Calculations with MACE-MPA-0 in MACE 0.3.16 gave minimum optical phonon frequency, bulk modulus, elastic constant C33 and density for 9 crystals that contain cobalt. The results are listed below.

\begin{tabular}{lrrrrr}
\hline
crystal & structure & min. optical phonon at Γ (cm⁻¹) & bulk modulus (GPa) & C33 (GPa) & density (g/cm³) \\
\hline
Co2Rh & CdI2 type & 97.1 & 224.82 & 410.94 & 9.9 \\
LuCo2SiGe & I4mm & 96.5 & 141.01 & 214.44 & 8.8 \\
Co2NiRu & R3m & 92.3 & 224.15 & 403.65 & 9.7 \\
Al4CoNi & P4/nmm & 88.1 & 107.94 & 169.61 & 4.1 \\
CoNiCu2 & R-3m & 87.0 & 164.86 & 299.12 & 8.9 \\
MnFe2Co & R-3m & 82.4 & 135.69 & 317.09 & 8.4 \\
CoPtRuSi6 & I4mm & 77.6 & 155.63 & 203.53 & 6.6 \\
Al4Co3Ni4 & P3m1 & 77.5 & 159.91 & 290.29 & 6.5 \\
Mn3Co5 & P3m1 & 53.7 & 176.44 & 319.29 & 8.9 \\
\hline
\end{tabular}

Co2Rh has the highest elastic constant C33 in the table, 410.94 GPa. The lowest elastic constant C33 belongs to Al4CoNi, with 169.61 GPa. A higher density mostly goes with a higher elastic constant C33. Compare LuCo2SiGe and MnFe2Co. For LuCo2SiGe, the density is 8.8 g/cm³, for MnFe2Co it is 8.4 g/cm³. So the density of LuCo2SiGe is higher. But the elastic constant C33 of LuCo2SiGe, 214.44 GPa, is lower than that of MnFe2Co, 317.09 GPa.